Computed volume per atom and density of crystals of space group Pmma

I ran r2SCAN calculations in the unnamed code for 7 crystals of space group Pmma, and the table gives their volume per atom and density. Unlike the other columns, the mean atomic mass follows from the formula alone and needs no calculation.

| crystal | volume per atom (Å³) | mean atomic mass (u) | density (g/cm³) |
|---|---|---|---|
| NbVS4 | 27.376 | 45 | 2.751 |
| IrMo | 14.727 | 144 | 16.246 |
| NbVO4 | 17.634 | 35 | 3.262 |
| RuW | 14.719 | 142 | 16.071 |
| LaSc | 30.985 | 92 | 4.927 |
| NbVSe4 | 36.982 | 77 | 3.440 |
| SnSb | 28.422 | 120 | 7.025 |

At the top of the density range is IrMo with 16.246 g/cm³, and at the bottom is NbVS4 with 2.751 g/cm³. Crystals with a higher mean atomic mass mostly have a higher density as well. Against this trend, NbVS4 has a density of 2.751 g/cm³, which is lower than the 3.262 g/cm³ of NbVO4, although its mean atomic mass of 45 u is higher than the 35 u of NbVO4. The volume per atom of NbVS4 is 27.376 Å³, while that of NbVO4 is 17.634 Å³. This difference is why NbVS4 is less dense despite its heavier atoms. Along NbVO4 3.262 g/cm³, NbVS4 2.751 g/cm³, NbVSe4 3.440 g/cm³, where one element moves down its group, the density follows no steady trend.